**Calculated elastic constant C12, mean nearest-neighbour distance and Young's modulus of crystals that contain iron**

This table gives calculated elastic constant C12, mean nearest-neighbour distance and Young's modulus for 9 crystals that contain iron. The method is SevenNet-0, and the program is SevenNet.

```
crystal,structure,C12 (GPa),mean nearest-neighbour distance (Å),Young's modulus (GPa)
ZnFeCo2,P4/mmm,67,2.47,152
Fe4CoNi3,I4/mmm,69,2.52,136
Mn2FePt,P4/mmm,77,2.54,134
FePd,NiAs type,88,2.66,126
NbMnFe4,P6_3mc,101,2.46,146
La2ScFeO6,P-6m2,121,2.10,120
Hf2FeNiO6,R3,125,2.05,80
InFeCo2,Heusler,177,2.58,121
Fe5CoCuPt,P4/mmm,187,2.55,75
```

Fe5CoCuPt has the highest elastic constant C12 in the table, 187 GPa, and ZnFeCo2 has the lowest, at 67 GPa. The elastic constant C12 and the Young's modulus tend to move in opposite directions: a higher elastic constant C12 usually comes with a lower Young's modulus. The tendency does not hold for NbMnFe4 and Mn2FePt. The elastic constant C12 of NbMnFe4 is higher (101 GPa against 77 GPa), but its Young's modulus is higher (146 GPa against 134 GPa).